For 11 films that contain phosphorus, the electron affinity, ionisation energy and band gap were calculated with MS2 in VASP. The results are given below. All structures had previously been relaxed with PBEsol.

\begin{tabular}{lrrrrr}
\hline
crystal & crystal structure & film & electron affinity (eV) & ionisation energy (eV) & band gap (eV) \\
\hline
AlGaPN(11-20) & P3m1 & 3.5 Å & 3.13 & 5.707 & 2.579 \\
B4PN3(010) & Cm & 6.8 Å & 3.28 & 5.758 & 2.473 \\
In3SbAsP(11-20) & P3m1 & 4.3 Å & 3.62 & 5.182 & 1.564 \\
Al2GaP2N(11-20) & P3m1 & 3.6 Å & 3.67 & 5.834 & 2.169 \\
AlIn4AsP4(11-20) & R3m & 8.3 Å & 3.96 & 5.466 & 1.502 \\
Al2GaIn3As3P3(010) & Cm & 18.4 Å & 4.11 & 5.397 & 1.291 \\
AlGaInP3(11-20) & P3m1 & 7.9 Å & 4.11 & 5.697 & 1.585 \\
AlGa4AsP4(100) & Imm2 & 7.8 Å & 4.17 & 5.527 & 1.360 \\
Al6SbAs3P2(010) & Cm & 18.1 Å & 4.40 & 5.363 & 0.961 \\
ZnSnP2(110) & I-42d & 7.9 Å & 4.51 & 5.334 & 0.823 \\
Ge15P2N18(0001) & – & 8 Å, P at the surface & 4.64 & 5.938 & 1.295 \\
\hline
\end{tabular}

As a rule, the electron affinity falls as the band gap rises, although individual crystals deviate. Ge15P2N18(0001) is an exception to this: its band gap is larger than that of Al6SbAs3P2(010) (1.295 eV against 0.961 eV), yet its electron affinity is larger (4.64 eV against 4.40 eV). Of the crystals in the table, AlGaPN(11-20) has the largest band gap, at 2.579 eV, and ZnSnP2(110) has the smallest band gap, at 0.823 eV.